I ran PBEsol calculations in GPAW for 8 crystals that contain antimony, and the table gives the elastic constant C44 and band gap that came out of them.

| crystal | C44 (GPa) | band gap (eV) |
|---|---|---|
| LiBeSb (P4/nmm) | 23.8 | 0.6 |
| RbMgSb (P4/nmm) | 9.8 | 1.1 |
| In2SbN (P-4m2) | 13.6 | 0.0 |
| In3SbP2 (P3m1) | 23.1 | 0.0 |
| Al2GaSbAs2 (I-4m2) | 44.5 | 0.9 |
| CsNa2Sb (Heusler) | 7.1 | 0.7 |
| CuPdSb2 (P-3m1) | 37.1 | 0.0 |
| ScAlSb2 (P4/mmm) | 10.9 | 0.0 |

I find the highest elastic constant C44 for Al2GaSbAs2, 44.5 GPa, and the lowest for CsNa2Sb, 7.1 GPa. If I sort the crystals by band gap, the elastic constants C44 show no clear pattern along the list.